The density of states near the Fermi level and mean nearest-neighbour distance shown below for 17 crystals of space group P-3m1 were calculated with optB86b-vdW, with every run done in VASP.

\begin{tabular}{lrr}
\hline
crystal & DOS within 0.2 eV of the Fermi level (states/eV per atom) & mean nearest-neighbour distance (Å) \\
\hline
ZrHf & 0.912 & 3.1158 \\
InAg3 & 0.302 & 2.9121 \\
Ga2Ge2Te5 & 0.381 & 2.8446 \\
SrSi2Sn2 & 0.259 & 2.8094 \\
CaZn2Sb2 & 0.046 & 2.8005 \\
GaTlTeSe & 0.140 & 2.6727 \\
SrAl2Si2 & 0.129 & 2.6538 \\
SrZn2Si2 & 0.551 & 2.6117 \\
Ge2Sn & 0.095 & 2.5560 \\
Al3Pt2 & 0.175 & 2.5198 \\
NbSeS & 0.908 & 2.5176 \\
TiNbAlC & 0.311 & 2.3293 \\
Zr3C2N & 0.183 & 2.3125 \\
Hf2TaC3 & 0.232 & 2.2729 \\
TaNb2C3 & 0.326 & 2.2282 \\
Ti2TaC3 & 0.263 & 2.1806 \\
TiMoN2 & 0.301 & 2.1390 \\
\hline
\end{tabular}

At the two ends of the density of states near the Fermi level range stand ZrHf, at the top with 0.912 states/eV per atom, and CaZn2Sb2, at the bottom with 0.046 states/eV per atom. Knowing the density of states near the Fermi level of a crystal in this set tells us little about its mean nearest-neighbour distance. Mean density of states near the Fermi level: 0.515 states/eV per atom for the 3 crystals that contain niobium, 0.284 states/eV per atom for all others.